### Mean nearest-neighbour distance and transverse speed of sound in crystals of three elements

The mean nearest-neighbour distance and transverse speed of sound of 13 crystals of three elements were calculated with GFN1-xTB, using tblite, and are collected in the table.

```
crystal            mean nearest-neighbour distance (Å)  transverse speed of sound (km/s)
SiGe2Sn3 (P3m1)                                   2.62                               2.0
In5As3P2 (R3m)                                    2.60                               1.8
Si3Ge3Sn2 (P3m1)                                  2.50                               2.0
Si4Ge5Pb (I-4m2)                                  2.50                               2.6
AlGa5As6 (P3m1)                                   2.48                               2.3
Si2Ge3Sn (C222_1)                                 2.48                               2.7
Si5Ge2Sn (Amm2)                                   2.45                               3.1
Al3Ga4As7 (P1)                                    2.44                               2.5
Al4As3P (P-4m2)                                   2.40                               2.9
Al4AsP3 (P-4m2)                                   2.40                               3.6
Si7SnC8 (Pm)                                      1.93                               5.8
Si3SnC4 (Pmm2)                                    1.93                               5.1
B3PN2 (Imm2)                                      1.65                               8.4
```

- The transverse speed of sound ranges from 1.8 km/s for In5As3P2 to 8.4 km/s for B3PN2.
- Across the table, transverse speed of sound and mean nearest-neighbour distance tend to run in opposite directions: crystals with a higher transverse speed of sound mostly have a smaller mean nearest-neighbour distance.
- Si4Ge5Pb and AlGa5As6 depart from this tendency. Si4Ge5Pb has the higher transverse speed of sound (2.6 km/s against 2.3 km/s), yet its mean nearest-neighbour distance (2.50 Å) is larger than that of AlGa5As6 (2.48 Å).